# Calculated density and mean nearest-neighbour distance of crystals that contain cadmium

The table below lists the density and mean nearest-neighbour distance of 15 crystals that contain cadmium, as calculated with Stillinger-Weber in LAMMPS 22 Jul 2025. Unlike the other columns, the mean atomic mass was not calculated but derived from the formula.

```
crystal	structure	density (g/cm³)	mean atomic mass (u)	mean nearest-neighbour distance (Å)
CdZnS2	P-4m2	4.533	60.48	2.4021
Zn3CdSeS3	Pm	4.594	60.46	2.3832
Zn5CdTeSeS4	Cm	4.731	64.51	2.4080
CdTe	zinc blende	5.788	120.00	2.8174
Zn3CdSe2S2	Cmm2	4.881	66.33	2.4155
Zn2CdHgS4	R3m	5.341	71.50	2.3970
Zn3CdHgTe5	Cm	6.256	114.71	2.6756
CdHg3Se4	Cm	7.627	128.76	2.6273
CdHg2Te2Se	Imm2	7.394	141.29	2.7197
Cd6TeS5	P3m1	5.085	80.20	2.5430
Cd6TeSeS4	C222	5.229	84.11	2.5680
Zn2Cd4Te5Se	Pmm2	5.801	108.11	2.6893
Cd6TeS5	Cm	5.081	80.20	2.5436
Zn2Cd2Se3S	Pm	5.307	78.07	2.4490
Cd3Te2Se	Cm	5.848	111.90	2.7102
```

The table shows a tendency for mean nearest-neighbour distance and mean atomic mass to increase together, though not without exceptions. The comparison of Cd3Te2Se with CdHg3Se4 runs against this tendency. Although the mean nearest-neighbour distance of Cd3Te2Se is larger, at 2.7102 Å compared with 2.6273 Å, its mean atomic mass of 111.90 u is lower than the 128.76 u of CdHg3Se4. At the upper end of the range, CdTe reaches a mean nearest-neighbour distance of 2.8174 Å. At the lower end stands Zn3CdSeS3, with 2.3832 Å.